# Table of Poisson's ratio and Young's modulus, crystals that contain oxygen

Calculation setup: MACE-MPA-0, code MACE. The table gives Poisson's ratio and Young's modulus for 10 crystals that contain oxygen. The mean atomic mass is not a calculated result. It follows directly from the formula.

| crystal | structure | mean atomic mass (u) | Poisson's ratio | Young's modulus (GPa) |
|---|---|---|---|---|
| Gd2AsO2 | I4/mmm | 84.3 | 0.423 | 39 |
| LaLuCu2Te2O2 | P4mm | 91.0 | 0.395 | 44 |
| ZnAu2O4 | I4_1/amd | 74.8 | 0.327 | 64 |
| SrZrO2 | R3m | 52.7 | 0.353 | 85 |
| CaTiSO2 | P3m1 | 30.4 | 0.341 | 104 |
| GaInCu2O4 | P-6m2 | 47.0 | 0.346 | 119 |
| Na2NbBiO6 | R-3 | 44.4 | 0.317 | 130 |
| MgZnCu2O4 | Pmmm | 35.1 | 0.372 | 131 |
| TiSnO3 | Imma | 42.9 | 0.309 | 181 |
| KSrTaNbO6 | F-43m | 49.7 | 0.273 | 229 |

The highest Poisson's ratio in the table belongs to Gd2AsO2 (0.423), the lowest to KSrTaNbO6 (0.273). There is an inverse tendency between Young's modulus and Poisson's ratio. Where the Young's modulus is higher, the Poisson's ratio is mostly lower. Compare MgZnCu2O4 with ZnAu2O4: Young's modulus 131 GPa against 64 GPa, so MgZnCu2O4 has the higher Young's modulus. Its Poisson's ratio, 0.372, is still higher than the 0.327 of ZnAu2O4.